# Calculated density, volume per atom and band gap for crystals of space group Imm2

The following density, volume per atom and band gap of 9 crystals of space group Imm2 were calculated with GPAW at the r2SCAN level. The mean atomic mass is not a calculated result but follows from the formula.

<table>
<tr><th>crystal</th><th>density (g/cm³)</th><th>mean atomic mass (u)</th><th>volume per atom (Å³)</th><th>band gap (eV)</th></tr>
<tr><td>ZrHf3TiN5</td><td>10.89</td><td>74.5</td><td>11.35</td><td>0.000</td></tr>
<tr><td>TaNbCS</td><td>9.83</td><td>79.5</td><td>13.42</td><td>0.000</td></tr>
<tr><td>SrCaRu2O6</td><td>6.00</td><td>42.6</td><td>11.79</td><td>0.000</td></tr>
<tr><td>Si2GeSnO8</td><td>5.60</td><td>31.3</td><td>9.27</td><td>3.513</td></tr>
<tr><td>In3SbAs2</td><td>5.60</td><td>102.7</td><td>30.45</td><td>0.000</td></tr>
<tr><td>Sc2GeTe3Se</td><td>5.31</td><td>89.2</td><td>27.89</td><td>0.406</td></tr>
<tr><td>Al2InAs2N</td><td>4.68</td><td>55.4</td><td>19.68</td><td>0.150</td></tr>
<tr><td>B3AsN2</td><td>4.56</td><td>22.6</td><td>8.22</td><td>0.348</td></tr>
<tr><td>Al5AsP4</td><td>2.64</td><td>33.4</td><td>21.03</td><td>1.770</td></tr>
</table>

The mean atomic mass tends to follow the volume per atom: a larger volume per atom usually comes with a higher mean atomic mass. Compare Al5AsP4 with ZrHf3TiN5: the volume per atom is 21.03 Å³ against 11.35 Å³, while the mean atomic mass is 33.4 u against 74.5 u, so the mean atomic mass of Al5AsP4 is lower despite its larger volume per atom. In3SbAs2 has the largest volume per atom in the table (30.45 Å³), and B3AsN2 has the smallest volume per atom (8.22 Å³).